Below are the outward shift of the neighbours and gap between filled and empty levels of 14 point defects in crystals that contain tellurium. All values come from calculations with r2SCAN+D3(BJ) in the unnamed code.

```json
[
  {"crystal": "In8TeSe6S", "crystal structure": "P3m1", "defect": "Te-on-In antisite (site 2 of 8), cell of 48 atoms", "mean outward shift of neighbours (Å)": 0.209, "gap between filled and empty levels (eV)": 0.000},
  {"crystal": "Ga2TeSe", "crystal structure": "P6_3mc", "defect": "Te-on-Se antisite, cell of 72 atoms", "mean outward shift of neighbours (Å)": 0.089, "gap between filled and empty levels (eV)": 0.909},
  {"crystal": "BiSb3Te6", "crystal structure": "Cm", "defect": "Te-on-Sb antisite (site 1 of 3), cell of 30 atoms", "mean outward shift of neighbours (Å)": 0.060, "gap between filled and empty levels (eV)": 0.000},
  {"crystal": "Mo3TeSeS4", "crystal structure": "Cm", "defect": "Se-on-S antisite (site 2 of 4), cell of 27 atoms", "mean outward shift of neighbours (Å)": 0.013, "gap between filled and empty levels (eV)": 0.920},
  {"crystal": "Bi4Te3Se3", "crystal structure": "R3m", "defect": "Se-on-Bi antisite (site 1 of 4), cell of 30 atoms", "mean outward shift of neighbours (Å)": -0.027, "gap between filled and empty levels (eV)": 0.000},
  {"crystal": "Mo4Te3S5", "crystal structure": "P3m1", "defect": "Te vacancy (site 1 of 3), cell of 35 atoms", "mean outward shift of neighbours (Å)": -0.037, "gap between filled and empty levels (eV)": 0.000},
  {"crystal": "Mo4TeSe4S3", "crystal structure": "Pm", "defect": "Se vacancy (site 1 of 4), cell of 23 atoms", "mean outward shift of neighbours (Å)": -0.042, "gap between filled and empty levels (eV)": 0.100},
  {"crystal": "BiSb3Te5Se", "crystal structure": "R3m", "defect": "Se-on-Te antisite (site 4 of 5), cell of 30 atoms", "mean outward shift of neighbours (Å)": -0.066, "gap between filled and empty levels (eV)": 0.493},
  {"crystal": "ZnHg2Te3", "crystal structure": "C2", "defect": "Zn-on-Te antisite (4-fold site), −2% biaxial strain in the (100) plane, cell of 24 atoms", "mean outward shift of neighbours (Å)": -0.075, "gap between filled and empty levels (eV)": 0.577},
  {"crystal": "In2SnTe", "crystal structure": "I-42d", "defect": "Sn-on-Te antisite, cell of 32 atoms", "mean outward shift of neighbours (Å)": -0.084, "gap between filled and empty levels (eV)": 0.000},
  {"crystal": "Bi3SbTe6", "crystal structure": "Pm", "defect": "Te vacancy (site 2 of 6), cell of 29 atoms", "mean outward shift of neighbours (Å)": -0.116, "gap between filled and empty levels (eV)": 0.459},
  {"crystal": "Bi2Sb4Te9", "crystal structure": "Cm", "defect": "Te vacancy (site 6 of 9), cell of 29 atoms", "mean outward shift of neighbours (Å)": -0.140, "gap between filled and empty levels (eV)": 0.339},
  {"crystal": "HfTe5", "crystal structure": "Cmcm", "defect": "Hf vacancy, cell of 35 atoms", "mean outward shift of neighbours (Å)": -0.146, "gap between filled and empty levels (eV)": 0.000},
  {"crystal": "AlGa2Te3", "crystal structure": "C2/m", "defect": "Te vacancy (next to 3 Ga), cell of 35 atoms", "mean outward shift of neighbours (Å)": -0.209, "gap between filled and empty levels (eV)": 1.079}
]
```

No clear connection between the gap between filled and empty levels and the outward shift of the neighbours can be read from this table.